**Effective hole mass and minimum direct gap of crystals of three elements**

The table below lists the effective hole mass and minimum direct gap of 11 crystals of three elements, all of which I calculated with optB88-vdW in VASP 6.6.1.

| crystal | hole mass (mₑ) | minimum direct gap (eV) |
|---|---|---|
| MgTiO3 (R3c) | 1.957 | 3.5 |
| YGaN2 (R-3m) | 0.680 | 1.8 |
| Cu4ICl3 (P-43m) | 0.678 | 0.6 |
| PbTiO3 (P4mm) | 0.513 | 2.4 |
| BiSeS (C2/m) | 0.450 | 0.9 |
| PbTiO3 (cubic perovskite) | 0.448 | 1.6 |
| HfPtSi (half-Heusler) | 0.413 | 2.1 |
| Al2TeSe (R3m) | 0.350 | 1.2 |
| AlSiSe (R-3m) | 0.345 | 1.5 |
| ScTlS2 (P6_3/mmc) | 0.342 | 1.6 |
| ZnBeTe2 (Pmc2_1) | 0.323 | 1.8 |

Sorting the crystals by effective hole mass brings no clear order into their minimum direct gap. I find the largest effective hole mass for MgTiO3 and the smallest for ZnBeTe2, at 1.957 mₑ and 0.323 mₑ respectively.